### Distance to the site's neighbours and change in volume per atom of point defects in crystals that contain tin

The distance to the site's neighbours and change in volume per atom of 12 point defects in crystals that contain tin were calculated with SevenNet-l3i5. The program was SevenNet 0.13.0. The results are in the table.

```
crystal	crystal structure	defect	mean distance to neighbours (Å)	change in volume (%)
SnSe2O6	Pa-3	V-doped, cell of 36 atoms	1.9609	-3.143
SnSeS	C2	Al-doped, cell of 24 atoms	2.5586	-2.598
Sn2SeS3	Ima2	Al-doped, cell of 24 atoms	2.4972	-2.532
Sn3N4	P6_3/m	Ge-doped, cell of 28 atoms	1.8916	-2.495
CuAg11Sn4	Pmm2	12.5% Ge	2.9668	-0.924
Ge7Sn3	Cm	16.7% Sb	2.7849	0.474
SnPb3Se4	Pm-3m	25% Cl	3.0969	0.487
Cu3PtSn4	P2/m	8.33% Zn	2.7486	0.857
Cu2ZnSnSe4	I-4	Cd-doped, +2.4% biaxial strain in the (001) plane, cell of 32 atoms	2.6616	1.871
Si7SnC8	R3m	14.3% Ga	2.0107	2.372
Si5Sn	P3m1	Sb-doped, cell of 24 atoms	2.6061	2.497
Li8SnO6	R-3	12.5% Pb	2.4159	19.693
```

Of all the crystals, Li8SnO6 with 12.5% Pb has the largest change in volume per atom. It is 19.693 %. At the other end stands V-doped SnSe2O6, with -3.143 %. Compare the distance to the site's neighbours with the change in volume per atom. No clear pattern appears.